This table contains calculated values of elastic constant C11, Debye temperature and elastic constant C33 for 9 crystals of space group P3m1. The calculations used r2SCAN and were carried out in the unnamed code. These results do not establish that all listed crystals can be made, and some of them exist only on paper.

```
crystal	C11 (GPa)	elastic Debye temperature (K)	C33 (GPa)
Zn3TeSeS	102.3	276.78	120.5
In6Sb3As2P	86.9	224.26	97.4
Al2AsP	152.0	464.26	173.2
AlCuAgIr	277.4	333.60	276.0
Y3Sc2InAs6	150.3	340.65	143.0
HfNbCN	550.1	566.29	605.8
In3AsPN	112.3	268.23	148.7
Y3Sc2InP6	169.6	423.94	162.3
Y3Sc2InSb6	106.2	248.89	98.2
```

In general, where the elastic constant C33 is higher, the Debye temperature is higher too. Compare AlCuAgIr (elastic constant C33 276.0 GPa, Debye temperature 333.60 K) with Y3Sc2InP6 (elastic constant C33 162.3 GPa, Debye temperature 423.94 K). Here the crystal with the higher elastic constant C33 has the lower Debye temperature. Of the crystals in the table, 5 contain indium. Their mean Debye temperature is 301.19 K, compared with 410.23 K for the others.